For 14 films with (001) faces, the density of states near the Fermi level and work function were calculated with PBE, using VASP 6.6.1. The table collects the results. The geometries are those obtained by relaxing each crystal with PBEsol.

| crystal | crystal structure | film | DOS within 0.2 eV of the Fermi level (states/eV per atom) | work function (eV) |
|---|---|---|---|---|
| Al4Cu(001) | I4/m | 7.9 Å | 0.307 | 4.26 |
| ZrGe(001) | rock salt | 5.4 Å | 0.416 | 4.30 |
| MnSi(001) | P2_13 | 4.5 Å | 0.629 | 4.37 |
| TiSi2(001) | Cmcm | 3.6 Å | 0.721 | 4.28 |
| TiGe2(001) | Fddd | 10.9 Å | 0.722 | 4.04 |
| ScGe(001) | Cmcm | 5.6 Å | 1.050 | 3.61 |
| W2Mo5(001) | C2/m | 5.2 Å | 1.144 | 3.88 |
| Co(001) | fcc | 8.7 Å | 1.157 | 4.64 |
| Nb(001) | bcc | 11.4 Å | 1.189 | 3.54 |
| TiSi(001) | Pnma | 5.0 Å | 1.231 | 4.31 |
| WGe2(001) | I4/mmm | 4.1 Å | 1.242 | 4.51 |
| Mo(001) | bcc | 6.3 Å | 1.260 | 3.85 |
| Ti(001) | fcc | 12.2 Å | 2.053 | 4.07 |
| Rh(001) | fcc | 3.8 Å | 2.252 | 5.18 |

- The highest density of states near the Fermi level belongs to Rh(001) (2.252 states/eV per atom), the lowest density of states near the Fermi level to Al4Cu(001) (0.307 states/eV per atom).
- The density of states near the Fermi level does not follow the work function in any clear way within this set.
- Al4Cu(001) and TiSi(001) have nearly the same work function, 4.26 eV and 4.31 eV, but clearly different densities of states near the Fermi level: 0.307 states/eV per atom and 1.231 states/eV per atom.